Computed Fermi velocity and net spin moment per atom for crystals of the CsCl type

For 10 crystals of the CsCl type, the Fermi velocity and net spin moment per atom were calculated with SCAN in VASP and are given in the table. The crystal structures had been relaxed beforehand with a different method, PBEsol. The mean atomic mass column is derived from the formula, not from the calculations.

```
crystal  mean Fermi velocity (×10⁵ m/s)  mean atomic mass (u)  net moment per atom (μB)
FePd                                3.6                  81.1                      1.75
CoNi                                4.1                  58.8                      1.28
CoPd                                4.5                  82.7                      1.16
FeNi                                3.4                  57.3                      1.86
FePt                                3.9                 125.5                      1.80
GdCu                                4.8                 110.4                      3.67
GdCd                                4.7                 134.8                      3.93
CoCu                                3.8                  61.2                      0.88
LiGd                                3.7                  82.1                      4.25
GdAg                                4.7                 132.6                      3.72
```

Of all entries, GdCu has the highest Fermi velocity (4.8 ×10⁵ m/s) and FeNi the lowest Fermi velocity (3.4 ×10⁵ m/s). Crystals with a higher Fermi velocity tend to have a higher mean atomic mass.

An exception appears when CoNi is compared with LiGd. With a Fermi velocity of 4.1 ×10⁵ m/s against 3.7 ×10⁵ m/s, CoNi has the higher Fermi velocity, while its mean atomic mass (58.8 u) is lower than that of LiGd (82.1 u). CoPd and FePt also depart from the tendency. Although CoPd has the higher Fermi velocity of the two (4.5 ×10⁵ m/s against 3.9 ×10⁵ m/s), its mean atomic mass of 82.7 u is lower than the 125.5 u found for FePt. The mean Fermi velocity is 3.6 ×10⁵ m/s for the 3 crystals that contain iron and 4.3 ×10⁵ m/s for the others.